Below are 13 crystals of space group F-43m with their volume per atom and minimum direct gap. All values were calculated with r2SCAN using VASP.

\begin{tabular}{lrr}
\hline
crystal & volume per atom (Å³) & minimum direct gap (eV) \\
\hline
Mg4TiSnO8 & 10.87 & 3.72 \\
ZnAl4CdO8 & 10.00 & 3.92 \\
Ti5SiN8 & 10.41 & 0.73 \\
MgTiGaIr & 14.92 & 1.37 \\
ZnGa4CdO8 & 10.98 & 2.64 \\
GeCO4 & 15.11 & 3.95 \\
BeMoO4 & 19.74 & 4.62 \\
BaSeO4 & 18.41 & 4.07 \\
MgIn4CdSe8 & 26.40 & 1.11 \\
BaNaHfBiO6 & 14.21 & 1.98 \\
NaHfTiBiO6 & 12.48 & 1.77 \\
MgZrTlIr & 18.29 & 1.27 \\
TiMnAlPt & 13.61 & 0.68 \\
\hline
\end{tabular}

In this table the minimum direct gap and the volume per atom show no clear relation. The mean volume per atom is 12.46 Å³ over the 5 crystals that contain titanium and 16.64 Å³ over the remainder. The largest volume per atom belongs to MgIn4CdSe8 and the smallest volume per atom to ZnAl4CdO8.